### Table of densities of states near the Fermi level for crystals of space group P4/mmm that contain oxygen

The values in this table are densities of states near the Fermi level for 7 crystals of space group P4/mmm that contain oxygen, calculated in SIESTA 5.4.2 at the vdW-DF-C09 level. The atomic positions and cell shapes were taken from a prior PBEsol relaxation. Unlike the other columns, the mean atomic mass does not depend on the calculations. It is given by the formula.

| crystal | mean atomic mass (u) | DOS within 0.2 eV of the Fermi level (states/eV per atom) |
|---|---|---|
| VRuBi2O6 | 67 | 0.62 |
| La2ScBiO6 | 63 | 0.40 |
| BaNb2PbO6 | 63 | 0.29 |
| La2ScRuO6 | 52 | 0.39 |
| Ba2NbFeO6 | 52 | 0.26 |
| Ba2TiNbO6 | 51 | 0.20 |
| La2AlNiO6 | 46 | 0.10 |

If you compare mean atomic masses and densities of states near the Fermi level, the crystals with the higher mean atomic masses mostly also have the higher densities of states near the Fermi level. BaNb2PbO6 and La2ScRuO6 are a case where the trend breaks. Although BaNb2PbO6 has the higher mean atomic mass, at 63 u versus 52 u, its density of states near the Fermi level is lower, at 0.29 states/eV per atom versus 0.39 states/eV per atom.